For 9 crystals that contain indium, minimum direct gap and volume per atom were computed at the HISS level using the unnamed plane-wave code and are summarized in the table. Mean atomic mass is determined by the formula and was not computed.

```
crystal,structure,minimum direct gap (eV),volume per atom (Å³),mean atomic mass (u)
GaIn6Sb7,R3,0.8,33.432,115.1
AlIn6Sb7,R3,1.0,33.519,112.0
In6BSb7,R3,0.9,31.274,110.9
GaIn6As7,R3,0.9,27.031,91.6
LuIn3C3,P6_3/mmc,1.5,15.614,79.4
GaIn6P7,R3,2.0,24.383,69.7
YIn3C3,P6_3/mmc,1.6,15.904,67.1
ScIn3C3,P6_3/mmc,1.6,15.059,60.8
AlGa4InN6,Cmmm,3.5,9.555,42.1
```

The data show a general trend of volume per atom rising with mean atomic mass. For GaIn6Sb7 and AlIn6Sb7 the trend does not hold: GaIn6Sb7 has the higher mean atomic mass (115.1 u, 112.0 u for AlIn6Sb7), and its volume per atom of 33.432 Å³ is smaller than the 33.519 Å³ of AlIn6Sb7.